Point defects in crystals that contain sulfur: maximum atomic spin moment and maximum gap near the Fermi level

Listed below are 12 point defects in crystals that contain sulfur. For each, the maximum atomic spin moment and maximum gap near the Fermi level were obtained by calculation with r2SCANh in VASP. The structures used here are those obtained earlier by relaxation with r2SCAN.

| crystal | crystal structure | defect | max. spin moment of an atom (μB) | max. gap near the Fermi level (eV) |
|---|---|---|---|---|
| Li2S | antifluorite | Cd-doped, cell of 48 atoms | 0.237 | 3.252 |
| BaS | rock salt | Ba vacancy, cell of 31 atoms | 0.162 | 2.643 |
| Mg2InAgS4 | I-42m | Sb-doped, cell of 40 atoms | 0.030 | 2.264 |
| BeS | zinc blende | Sb-doped, cell of 54 atoms | 0.435 | 2.169 |
| Zn2BeCd3S6 | P3m1 | Bi-doped, cell of 36 atoms | 0.294 | 1.737 |
| Mg3TeSeS | Imm2 | As-doped, cell of 30 atoms | 0.346 | 1.701 |
| Hg3S2Cl2 | I2_13 | 25% Se | 0.423 | 1.314 |
| KBiS2 | R-3m | Bi-on-S antisite, cell of 28 atoms | 0.393 | 1.116 |
| CrCuS2 | R3m | Mn-doped, cell of 28 atoms | 4.169 | 0.794 |
| InAgS2 | I-42d | Pt-doped, cell of 32 atoms | 0.569 | 0.739 |
| Zn2BeS3 | P3m1 | 25% In | 0.248 | 0.674 |
| Cr2CdS4 | spinel | Sb-doped, cell of 28 atoms | 3.251 | 0.512 |

Of all crystals listed, Cd-doped Li2S has the largest maximum gap near the Fermi level (3.252 eV) and Sb-doped Cr2CdS4 the smallest (0.512 eV). A larger maximum gap near the Fermi level goes, as a rule, with a smaller maximum atomic spin moment. Of Sb-doped BeS and Zn2BeS3 with 25% In, it is Sb-doped BeS that has the larger maximum gap near the Fermi level (2.169 eV, against 0.674 eV for Zn2BeS3 with 25% In). Its maximum atomic spin moment, however, is larger: 0.435 μB against 0.248 μB.